Given below: substitution energy and maximum gap near the Fermi level of 8 point defects in crystals that contain silicon. All values were calculated with r2SCAN, using GPAW.

| crystal | crystal structure | defect | substitution energy (eV) | max. gap near the Fermi level (eV) |
|---|---|---|---|---|
| Si3Sn | R3m | Al-doped, cell of 28 atoms | 0.07 | 0.22 |
| SiGe6 | R-3m | Bi-doped, cell of 42 atoms | 1.58 | 0.29 |
| Si4Ge5Sn | I-4m2 | Al-doped, cell of 30 atoms | 0.14 | 0.36 |
| ZnCu2SiSe4 | Pmn2_1 | Ga-doped, cell of 32 atoms | 1.38 | 0.43 |
| BaCuSi2P3 | P2_1/m | La-doped, cell of 42 atoms | 0.91 | 0.46 |
| SiPbC2 | P3m1 | Ga-doped, cell of 36 atoms | 0.89 | 0.49 |
| Si5SnC6 | P31m | Fe-doped, cell of 36 atoms | 3.50 | 0.80 |
| Ge2SiN4 | R3m | B-doped, cell of 28 atoms | 3.98 | 2.59 |

Crystals with a higher substitution energy mostly have a larger maximum gap near the Fermi level as well. This does not hold for Bi-doped SiGe6 and Ga-doped SiPbC2. The substitution energy of Bi-doped SiGe6, 1.58 eV, exceeds the 0.89 eV of Ga-doped SiPbC2, but the maximum gap near the Fermi level of Bi-doped SiGe6 is smaller: 0.29 eV against 0.49 eV. B-doped Ge2SiN4 has the highest substitution energy in the table, 3.98 eV, and Al-doped Si3Sn the lowest, 0.07 eV. Defects: neutral. Reference for exchanged atoms: the pure elements.